We ran LDA calculations in VASP on 6 crystals of space group Pm-3 and collected their density and lattice parameter a in the table below. The mean atomic mass is not a calculated result. It follows directly from the formula.

| crystal | density (g/cm³) | mean atomic mass (u) | a (Å) |
|---|---|---|---|
| Ta6SnSb | 15.475 | 165.77 | 5.221 |
| Ta6AlAg | 14.996 | 152.57 | 5.132 |
| Nb6AuIr | 11.624 | 118.33 | 5.133 |
| Mo6SiGe | 9.766 | 84.55 | 4.863 |
| Nb6AlAu | 9.508 | 97.67 | 5.148 |
| V6SnPb | 8.956 | 78.95 | 4.892 |

The mean atomic mass and the density mostly rise together here, with a few crystals out of step. For Nb6AlAu and Mo6SiGe the rule breaks down. The mean atomic mass is 97.67 u for Nb6AlAu and 84.55 u for Mo6SiGe, while the density is 9.508 g/cm³ for Nb6AlAu and 9.766 g/cm³ for Mo6SiGe, so the density of Nb6AlAu is lower. We get the density by dividing the mean atomic mass in u by the volume per atom in Å³. The factor 1.6605 converts the result to g/cm³. No crystal in the table has a density above that of Ta6SnSb (15.475 g/cm³) or below that of V6SnPb (8.956 g/cm³).